The mean nearest-neighbour distance, band gap and density reported here for 6 crystals that contain antimony are calculated values. They were obtained with VASP, using r2SCAN.

```
crystal          mean nearest-neighbour distance (Å)  band gap (eV)  density (g/cm³)
SiSb12O20 (I23)                                 1.94           2.72              6.2
BiSbSeO2 (Cmmm)                                 2.44           0.22              8.2
Y4AlGaSb6 (Pm)                                  2.85           0.00              5.4
AlIn2Sb3 (Pm)                                   2.74           0.59              5.2
Y4Sb2S3 (P-6m2)                                 2.81           0.00              4.6
TaSb2 (C2/m)                                    2.86           0.00             10.3
```

In general, a larger band gap is accompanied by a smaller mean nearest-neighbour distance. One deviation from the trend is found when AlIn2Sb3 is compared with BiSbSeO2: with a larger band gap (0.59 eV against 0.22 eV), AlIn2Sb3 nevertheless has a mean nearest-neighbour distance that is larger (2.74 Å against 2.44 Å).